# Crystals that contain silver: density of states near the Fermi level and Fermi velocity

This table holds density of states near the Fermi level and Fermi velocity for 18 crystals that contain silver. The values come from r2SCAN calculations run in the unnamed code. The mean atomic mass is not a result of the calculations. It follows directly from the formula.

| crystal | structure | DOS within 0.2 eV of the Fermi level (states/eV per atom) | mean atomic mass (u) | mean Fermi velocity (×10⁵ m/s) |
|---|---|---|---|---|
| Zn2AgAu | Heusler | 0.227 | 108.9 | 14.895 |
| ZnCu2Ag | Heusler | 0.276 | 75.1 | 12.899 |
| AgAu3 | Cmmm | 0.281 | 174.7 | 12.557 |
| GaAg3 | Cu3Au type | 0.300 | 98.3 | 12.001 |
| Cu2AgAu | I4/mmm | 0.277 | 108.0 | 11.693 |
| AlCuAg | Imm2 | 0.209 | 66.1 | 11.554 |
| Al3Ag | Cmmm | 0.336 | 47.2 | 10.965 |
| AlAg | P4/nmm | 0.364 | 67.4 | 9.036 |
| TlAgTe2 | I-4m2 | 0.360 | 141.9 | 8.524 |
| MnAg | CsCl type | 0.453 | 81.4 | 8.475 |
| AlNiAgPt | F-43m | 0.496 | 97.2 | 6.032 |
| AgMo | Cmmm | 0.651 | 101.9 | 5.983 |
| AgRu3 | Cu3Au type | 0.810 | 102.8 | 4.986 |
| ZrAlCuAg | P4mm | 0.592 | 72.4 | 4.742 |
| LaAg2 | P6/mmm | 0.783 | 118.2 | 4.519 |
| GdAg | CsCl type | 1.057 | 132.6 | 4.250 |
| TiCuAgW | P4mm | 0.544 | 100.8 | 4.222 |
| Ti3Ag | I4/mmm | 1.367 | 62.9 | 2.090 |

The Fermi velocity and the density of states near the Fermi level tend to move in opposite directions: a higher Fermi velocity usually comes with a lower density of states near the Fermi level. An exception appears with AgRu3 (Fermi velocity 4.986 ×10⁵ m/s, density of states near the Fermi level 0.810 states/eV per atom) and TiCuAgW (Fermi velocity 4.222 ×10⁵ m/s, density of states near the Fermi level 0.544 states/eV per atom): the crystal with the higher Fermi velocity, AgRu3, has the higher density of states near the Fermi level. Averaged over the 3 crystals that contain gold, the density of states near the Fermi level is 0.262 states/eV per atom, against 0.573 states/eV per atom for the rest. No crystal here exceeds the density of states near the Fermi level of Ti3Ag, which is 1.367 states/eV per atom, and none falls below that of AlCuAg, which is 0.209 states/eV per atom. The Fermi velocity hardly differs between GdAg and TiCuAgW, at 4.250 ×10⁵ m/s and 4.222 ×10⁵ m/s, while the density of states near the Fermi level is 1.057 states/eV per atom for GdAg and 0.544 states/eV per atom for TiCuAgW.